Here, 6 crystals of space group Cmcm that contain rhenium are listed with their volume per atom, density and formation energy. Each value was computed with PBE in GPAW.

```
crystal   volume per atom (Å³)  density (g/cm³)  formation energy (eV/atom)
YRe2SiC                   15.7           10.639                     -0.4840
LaRe2SiC                  16.6           11.046                     -0.4197
LuRe2SiC                  15.4           12.666                     -0.4105
YRe2GeC                   16.2           11.177                     -0.2981
Re3B                      12.5           18.923                     -0.2048
Ru2Re                     14.1           15.264                     -0.0686
```

Most crystals with a larger volume per atom show a lower density. This does not have to hold for every pair. Comparing LaRe2SiC and YRe2SiC shows an exception. The volume per atom is larger for LaRe2SiC (16.6 Å³) than for YRe2SiC (15.7 Å³). The density, however, is higher for LaRe2SiC (11.046 g/cm³) than for YRe2SiC (10.639 g/cm³). LaRe2SiC is denser than YRe2SiC. This happens although LaRe2SiC has the larger volume per atom. Its mean atomic mass of 110.3 u is higher than the 100.3 u of YRe2SiC. That mass difference is the whole explanation. The largest volume per atom in the table belongs to LaRe2SiC (16.6 Å³). The smallest volume per atom belongs to Re3B (12.5 Å³). We should keep one limit in mind. These calculations cannot tell whether each crystal can actually be made. Some are only known on paper.